Distance to the site's neighbours and change in volume per atom of point defects in crystals that contain selenium

Listed are 20 point defects in crystals that contain selenium with their distance to the site's neighbours and change in volume per atom, as calculated with PBEsol in SIESTA 5.4.2.

| crystal | crystal structure | defect | mean distance to neighbours (Å) | change in volume (%) |
|---|---|---|---|---|
| PbSe2 | I4/mcm | In-doped, cell of 24 atoms | 3.1245 | -0.87 |
| Ge2Sn2Te3Se | Cm | 16.7% Br | 3.0901 | -1.16 |
| Cd2TeSe | Pmn2_1 | 12.5% I | 3.0186 | 1.56 |
| Cd2SeS | R-3m | 14.3% Br | 2.9423 | 0.86 |
| CdHg6Te5Se2 | R3m | 20% Sb | 2.7862 | -0.67 |
| PdTeSe | P3m1 | 11.1% I | 2.7204 | 0.58 |
| Cu2ZnSnSe4 | I-42m | Sb-doped, cell of 32 atoms | 2.7109 | 0.50 |
| PbSe | rock salt | Mo-doped, cell of 32 atoms | 2.6927 | -1.73 |
| Zn2Cd2TeSe3 | P3m1 | 25% Al | 2.5769 | -0.91 |
| ZnHgSeS | R3m | 25% Au, +3% biaxial strain in the (0001) plane | 2.5689 | -1.20 |
| Zn3SeS2 | R3m | 8.33% Cl | 2.5479 | 2.22 |
| Zn2SeS | R3m | Cd-doped, cell of 28 atoms | 2.5409 | 1.60 |
| In2Cu2Se3S | C2 | 8.33% As | 2.4800 | -0.24 |
| Sn2SeS3 | Imm2 | 12.5% Al | 2.4800 | -2.82 |
| Zn2GaCuSe4 | R3m | 12.5% Al, +1% biaxial strain in the (0001) plane | 2.4510 | 1.54 |
| Zn4SeS3 | P3m1 | 8.33% As | 2.3974 | 0.82 |
| CuSe2 | Pnnm | 6.25% S | 2.3720 | -1.08 |
| CdHgSeS | R3m | 14.3% Cu | 2.3506 | -2.97 |
| Cu3PSe4 | Pmn2_1 | Si-doped, cell of 32 atoms | 2.3173 | 0.03 |
| VAgSeO | Pmm2 | 25% N | 1.8262 | 1.32 |

The table shows no clear relation between change in volume per atom and distance to the site's neighbours. VAgSeO with 25% N has the smallest distance to the site's neighbours (1.8262 Å), and In-doped PbSe2 the largest (3.1245 Å).